### Elastic constant C44, density and elastic constant C11 across crystals that contain hafnium

The rows hold 9 crystals that contain hafnium. Their elastic constant C44, density and elastic constant C11 are calculated values, obtained with PBEsol in the unnamed code.

| crystal | C44 (GPa) | density (g/cm³) | C11 (GPa) |
|---|---|---|---|
| Hf2Co (I4/mcm) | 35.0 | 13.28 | 197.8 |
| Hf2InPt2Sb (I-42d) | 74.8 | 12.98 | 223.8 |
| ZrHf5 (P-6m2) | 46.3 | 12.52 | 181.5 |
| ZrHf2CN2 (P3m1) | 203.6 | 11.39 | 497.5 |
| Hf2TiMoN4 (I4/mmm) | 107.7 | 10.95 | 619.7 |
| Hf2TiC3 (I4/mmm) | 166.8 | 10.59 | 493.5 |
| Zr3HfCN3 (Pm-3m) | 139.0 | 8.81 | 581.1 |
| HfTi2NbN4 (P-6m2) | 114.6 | 8.66 | 556.8 |
| ZrHfTi2N4 (I-4m2) | 139.2 | 8.29 | 601.3 |

Sort the rows by density, and the elastic constant C11 mostly falls. One exception is Hf2TiMoN4. Its density is higher than that of HfTi2NbN4, 10.95 g/cm³ against 8.66 g/cm³. Yet its elastic constant C11 is higher, 619.7 GPa against 556.8 GPa. The highest density belongs to Hf2Co (13.28 g/cm³), and the lowest density to ZrHfTi2N4 (8.29 g/cm³). Averaged over the 5 crystals that contain nitrogen, the density is 9.62 g/cm³. Over all other crystals it is 12.34 g/cm³.